**Computed values for lead-doped crystals: density of states near the Fermi level, distance to the site's neighbours and change in volume per atom**

This table gives 13 lead-doped crystals and their density of states near the Fermi level, distance to the site's neighbours and change in volume per atom. All values come from PBEsol calculations run in the unnamed plane-wave code.

```
crystal     crystal structure                      defect  DOS within 0.4 eV of the Fermi level (states/eV per atom)  mean distance to neighbours (Å)  change in volume (%)
AlIn2AsN2                  Pm  Pb-doped, cell of 24 atoms                                                       0.12                             2.51                  7.33
Ti4O5                    I4/m  Pb-doped, cell of 36 atoms                                                       0.47                             2.37                  5.10
Ta2GaC               P6_3/mmc  Pb-doped, cell of 32 atoms                                                       0.37                             3.00                  1.76
MnCuSb                  I-4m2  Pb-doped, cell of 24 atoms                                                       0.40                             2.64                  0.53
Ru7Mo                    Cmm2  Pb-doped, cell of 32 atoms                                                       0.81                             2.77                  1.46
Sr6TaO8                 Fm-3m  Pb-doped, cell of 30 atoms                                                       0.09                             2.77                  1.35
CaSb2                    Cmcm  Pb-doped, cell of 24 atoms                                                       0.31                             3.18                  0.79
Ag6Au7                   R-3m  Pb-doped, cell of 52 atoms                                                       0.27                             3.26                  1.01
Zr2Hf2TiN5                R3m  Pb-doped, cell of 40 atoms                                                       0.31                             2.42                  2.43
La2Sb                  I4/mmm  Pb-doped, cell of 30 atoms                                                       1.18                             3.37                  0.63
NaIn2TlC2               P-6m2  Pb-doped, cell of 24 atoms                                                       0.28                             3.55                 −0.70
Ca2NiH4                  Cmmm  Pb-doped, cell of 28 atoms                                                       0.29                             2.77                  1.24
Hf3Ti3C2N4                 Cm  Pb-doped, cell of 36 atoms                                                       0.28                             2.41                  3.66
```

The density of states near the Fermi level of Pb-doped La2Sb is 1.18 states/eV per atom. This is the highest value in the table. The density of states near the Fermi level of Pb-doped Sr6TaO8 is the lowest, at 0.09 states/eV per atom. No clear link between the change in volume per atom and the density of states near the Fermi level appears in these data.